I calculated the mean nearest-neighbour distance, minimum optical phonon frequency and maximum zone-centre phonon frequency without LO shift of 10 crystals of space group P4mm with MACE-MPA-0, running MACE, and set out the values in the table below.

| crystal | mean nearest-neighbour distance (Å) | min. optical phonon at Γ (cm⁻¹) | max. phonon at Γ, no LO shift (cm⁻¹) |
|---|---|---|---|
| MnCu3Sb2 | 2.65 | 68 | 174.9 |
| CaNbNO2 | 2.03 | 131 | 788.1 |
| TaCo3Ru3W | 2.62 | 107 | 225.4 |
| HfAlCoRh | 2.62 | 114 | 299.8 |
| AlNiRuMo | 2.56 | 110 | 257.1 |
| HfRuPb2O6 | 2.14 | -27 | 720.4 |
| LaLuCu2Te2O2 | 2.46 | 34 | 411.4 |
| Al3Ni2Cu | 2.47 | 127 | 376.7 |
| CsNbO3 | 2.16 | 75 | 811.7 |
| MnZnAlCu | 2.60 | 131 | 297.7 |

There is a tendency, though not a strict one, for the mean nearest-neighbour distance to decrease as the maximum zone-centre phonon frequency without LO shift increases. Consider HfAlCoRh and AlNiRuMo. The maximum zone-centre phonon frequency without LO shift is 299.8 cm⁻¹ for HfAlCoRh and 257.1 cm⁻¹ for AlNiRuMo, so HfAlCoRh has the higher maximum zone-centre phonon frequency without LO shift. Its mean nearest-neighbour distance, however, is larger: 2.62 Å, as against 2.56 Å. The mean nearest-neighbour distance ranges from 2.03 Å for CaNbNO2 to 2.65 Å for MnCu3Sb2.

A negative frequency in the table below is my shorthand for an imaginary one, and its presence tells us that this form of the structure is unstable.